# Table of band gap and lattice parameter a for crystals of space group P-43m

Calculations with PBEsol+U in Quantum ESPRESSO 7.5 give the band gap and lattice parameter a of the 7 crystals of space group P-43m listed below.

```
crystal   band gap (eV)  a (Å)
Zr3HfO8            4.11   5.08
Zr3SiO8            3.95   5.00
Zr3TiO8            3.64   5.05
Zn4Se3S            1.51   5.58
ZnCd3S4            1.22   5.72
ZnCd3Te4           0.76   6.40
Cd4Se3S            0.55   6.03
```

There is a tendency for the band gap to be smaller in crystals whose lattice parameter a is larger. Compare Zr3HfO8 with Zr3SiO8: a larger lattice parameter a for Zr3HfO8 (5.08 Å against 5.00 Å) comes with a larger band gap (4.11 eV against 3.95 eV).